### Crystals of the CsCl type: density of states near the Fermi level and Fermi velocity

The table below lists the density of states near the Fermi level and Fermi velocity of 19 crystals of the CsCl type, calculated with LDA (VWN) in FLEUR. Structural relaxation had been done earlier, with PBE. Unlike the other columns, the mean atomic mass comes from the formula alone and not from the calculations.

| crystal | DOS within 0.2 eV of the Fermi level (states/eV per atom) | mean Fermi velocity (×10⁵ m/s) | mean atomic mass (u) |
|---|---|---|---|
| AlPd | 0.321 | 10.46 | 66.70 |
| ZrCu | 1.396 | 2.97 | 77.39 |
| TiRu | 0.273 | 6.61 | 74.47 |
| MgAg | 0.287 | 12.64 | 66.09 |
| MnNi | 0.800 | 3.48 | 56.82 |
| TlSe | 0.930 | 5.00 | 141.68 |
| AlRu | 0.803 | 5.52 | 64.03 |
| AlCo | 0.461 | 3.12 | 42.96 |
| NiPt | 1.761 | 3.07 | 126.89 |
| NbW | 0.597 | 8.09 | 138.37 |
| YSi | 1.063 | 4.31 | 58.50 |
| AlNi | 0.420 | 7.36 | 42.84 |
| AlIr | 0.259 | 4.26 | 109.60 |
| IrSi | 1.137 | 3.47 | 110.15 |
| FeCo | 0.811 | 3.51 | 57.39 |
| FeNi | 1.716 | 2.47 | 57.27 |
| MnPd | 0.591 | 5.76 | 80.68 |
| InSb | 0.596 | 11.36 | 118.29 |
| MgAu | 0.281 | 13.01 | 110.64 |

As a rule, though with some exceptions, the crystals with the higher Fermi velocities have the lower densities of states near the Fermi level. InSb goes against this trend. Its Fermi velocity is higher than that of AlIr, 11.36 ×10⁵ m/s against 4.26 ×10⁵ m/s. Yet its density of states near the Fermi level is higher, 0.596 states/eV per atom against 0.259 states/eV per atom. The Fermi velocity ranges from 2.47 ×10⁵ m/s for FeNi to 13.01 ×10⁵ m/s for MgAu.